**Results for crystals that contain oxygen: band gap and effective electron mass**

Calculations with PW91 in GPAW 26.7.0 gave the band gap and effective electron mass of the 9 crystals that contain oxygen shown below. Relaxation of the structures was done separately, with PBEsol, before the present calculations. The column of mean atomic mass derives from composition alone.

```
crystal    structure  band gap (eV)  mean atomic mass (u)  electron mass (mₑ)
TaSbO5          I4mm            1.9                    55               0.938
KCu6AgO4        R-3m            1.1                    49               4.072
ZrGe2SnO6       I4mm            1.6                    45               0.575
MgCdO2          R-3m            1.5                    42               0.226
HfTi2SiO8       Pmm2            1.7                    36               0.806
SnSiO4          P2_1            3.2                    35               0.600
SiGeSnCO8       Imm2            1.9                    30               0.370
Li4TeO5          P-1            2.9                    24               0.675
Na2CO3          C2/m            4.2                    18               0.623
```

Where the mean atomic mass is higher, the band gap is mostly smaller. TaSbO5 and MgCdO2 depart from this. TaSbO5 has the higher mean atomic mass (55 u against 42 u), yet its band gap is larger (1.9 eV against 1.5 eV). No crystal in the table exceeds the band gap of Na2CO3, which is 4.2 eV. None falls below that of KCu6AgO4, which is 1.1 eV.